## Band gap, volume per atom and formation energy of crystals of space group P-1: calculated values

The table lists the band gap, volume per atom and formation energy of 19 crystals of space group P-1, as calculated at the PBEsol level with VASP.

| crystal | band gap (eV) | volume per atom (Å³) | formation energy (eV/atom) |
|---|---|---|---|
| Li4GeO4 | 4.0 | 9.810 | −2.05 |
| Pd2PtSnTe4 | 0.0 | 23.992 | −0.26 |
| Hf2N2O | 1.9 | 12.316 | −2.29 |
| KLi4TaO5 | 4.6 | 10.807 | −2.36 |
| Sr2ZrHfP4 | 0.0 | 21.803 | −1.09 |
| SrC2 | 1.6 | 18.611 | 0.08 |
| K4PbO4 | 1.8 | 20.725 | −1.33 |
| NaMnO2 | 1.3 | 10.687 | −1.77 |
| Y4Al2Si4SnPb | 0.0 | 20.941 | −0.55 |
| La2C2BrN4Cl | 3.3 | 15.987 | −1.29 |
| In8SiGeO16 | 1.1 | 13.110 | −1.68 |
| TaVO5 | 1.7 | 11.035 | −2.60 |
| NbMo3 | 0.0 | 15.796 | −0.08 |
| La3SiI5 | 0.3 | 39.580 | −1.46 |
| TiGeTe4O12 | 3.0 | 15.385 | −1.55 |
| MgMoH2O5 | 4.0 | 11.699 | −1.97 |
| RuSb4 | 0.0 | 25.162 | −0.04 |
| Ir2WMoO8 | 0.0 | 11.027 | −1.42 |
| BaSrCu2O4 | 0.0 | 15.130 | −1.77 |

A larger volume per atom is, in most cases, accompanied by a higher formation energy. La3SiI5 goes against this: its volume per atom is larger than that of NbMo3 (39.580 Å³ against 15.796 Å³), yet its formation energy is lower (−1.46 eV/atom against −0.08 eV/atom). A further exception is observed for BaSrCu2O4 and Ir2WMoO8: the volume per atom of BaSrCu2O4 is larger (15.130 Å³ against 11.027 Å³), but its formation energy is lower than that of Ir2WMoO8 (−1.77 eV/atom against −1.42 eV/atom). Although La2C2BrN4Cl and NbMo3 have almost equal volumes per atom (15.987 Å³ and 15.796 Å³), a clear difference in the formation energy is found, with −1.29 eV/atom against −0.08 eV/atom.

It should be kept in mind that the synthesis of all these crystals is not demonstrated by such calculations, and some are known only on paper.